**Crystals of two elements: shear modulus and longitudinal speed of sound**

In this experiment the shear modulus and longitudinal speed of sound of 18 crystals of two elements were computed with LAK, and VASP 6.6.1 was used for all runs. The table collects the results.

\begin{tabular}{lrrr}
\hline
crystal & structure & shear modulus (GPa) & longitudinal speed of sound (km/s) \\
\hline
SiC & zinc blende & 210.74 & 12.51 \\
BP & zinc blende & 181.86 & 11.82 \\
FeSi & CsCl type & 123.85 & 7.98 \\
AlNi & CsCl type & 92.23 & 7.15 \\
GaP & wurtzite & 68.55 & 6.88 \\
TaC & rock salt & 227.67 & 6.70 \\
SiGe & zinc blende & 65.43 & 6.67 \\
ZnO & rock salt & 75.33 & 6.59 \\
HfC & rock salt & 198.74 & 6.42 \\
HfO2 & fluorite & 119.30 & 6.31 \\
SiSn & zinc blende & 43.32 & 5.25 \\
NaBr & rock salt & 22.29 & 4.47 \\
InAs & zinc blende & 26.48 & 4.08 \\
GeTe & rock salt & 38.58 & 4.02 \\
Mg3Sb2 & P-3m1 & 15.12 & 4.02 \\
LiBr & rock salt & 17.69 & 3.89 \\
GeTe & NiAs type & 29.00 & 3.75 \\
HgS & zinc blende & 15.05 & 3.23 \\
\hline
\end{tabular}

The shear modulus and the longitudinal speed of sound move mostly in the same direction: a higher shear modulus usually goes with a higher longitudinal speed of sound. HfC and AlNi go against this tendency: HfC has the higher shear modulus (198.74 GPa against 92.23 GPa), yet its longitudinal speed of sound is lower, 6.42 km/s against 7.15 km/s.